For 6 films that contain sulfur, the table gives electron affinity, ionisation energy and minimum direct gap. Everything in it was computed with r2SCAN in the unnamed code. For the geometries, I used structures that had already been relaxed with LDA, a different method.

| crystal | crystal structure | film | electron affinity (eV) | ionisation energy (eV) | minimum direct gap (eV) |
|---|---|---|---|---|---|
| In2S3(11-20) | R-3 | 6.5 Å | 4.39 | 6.55 | 2.210 |
| Y4Te4SeS(100) | Imm2 | 6.7 Å | 3.45 | 3.78 | 0.322 |
| Zr2SN2(11-20) | P6_3/mmc | 7.1 Å | 3.86 | 5.86 | 1.997 |
| Mg2CdHg2Te3S2(010) | Cm | 6.5 Å | 3.65 | 5.71 | 2.096 |
| Cu2SnS3(010) | Cc | 16.9 Å | 4.73 | 4.89 | 0.157 |
| MgSnTeS(11-20) | R3m | 6.1 Å | 3.29 | 5.00 | 1.981 |

At the top end for minimum direct gap is In2S3(11-20) with 2.210 eV. At the bottom is Cu2SnS3(010) with 0.157 eV. Going up in minimum direct gap, the ionisation energy mostly goes up as well: a larger minimum direct gap tends to come with a higher ionisation energy. A case that breaks the pattern is Y4Te4SeS(100). Its minimum direct gap is larger than that of Cu2SnS3(010) (0.322 eV vs. 0.157 eV), and still its ionisation energy is lower, 3.78 eV against 4.89 eV for Cu2SnS3(010).